## A computational survey of density of states near the Fermi level, volume per atom, bulk modulus and Poisson's ratio in crystals of three elements

For 12 crystals of three elements, the density of states near the Fermi level, volume per atom, bulk modulus and Poisson's ratio were determined by calculation. The method was PBE and the code was the unnamed code.

| crystal | structure | DOS within 0.2 eV of the Fermi level (states/eV per atom) | volume per atom (Å³) | bulk modulus (GPa) | Poisson's ratio |
|---|---|---|---|---|---|
| TiNbMo2 | C2/m | 1.1 | 16.40 | 193.56 | 0.3702 |
| TaRuO4 | Cmmm | 0.5 | 11.51 | 228.79 | 0.3508 |
| Zn2NiPd | Pmmm | 0.3 | 13.28 | 143.73 | 0.3220 |
| Mo2P3F3 | Cmmm | 0.4 | 20.66 | 94.78 | 0.3138 |
| AlInO3 | cubic perovskite | 0.3 | 10.27 | 177.35 | 0.3023 |
| MnFeNi6 | Fm-3m | 0.7 | 11.25 | 187.65 | 0.2772 |
| HfNbN2 | P-6m2 | 0.3 | 11.23 | 282.06 | 0.2593 |
| AlCo2W | P4/mmm | 0.5 | 12.33 | 228.18 | 0.2475 |
| HfTiN2 | P4/nmm | 0.4 | 10.83 | 252.13 | 0.2378 |
| BaCa4Si3 | P4/mmm | 0.6 | 30.22 | 36.85 | 0.2306 |
| HfTi4N5 | R-3m | 0.4 | 10.04 | 267.12 | 0.2278 |
| CaSiGe | R3m | 0.2 | 23.44 | 55.75 | 0.1960 |

On the whole, the data show an inverse tendency, with a smaller volume per atom mostly found alongside a higher bulk modulus. One exception is TaRuO4 relative to AlInO3. The bulk modulus is 228.79 GPa for TaRuO4 and 177.35 GPa for AlInO3, but the volume per atom of TaRuO4, 11.51 Å³, is larger than the 10.27 Å³ of AlInO3.

Averaged over the 3 crystals that contain hafnium, the bulk modulus is 267.10 GPa. For the other crystals the mean is 149.63 GPa. Values of the bulk modulus range from 36.85 GPa for BaCa4Si3 to 282.06 GPa for HfNbN2.

PBE generally yields volumes slightly larger than measured, and hence densities that are slightly too low.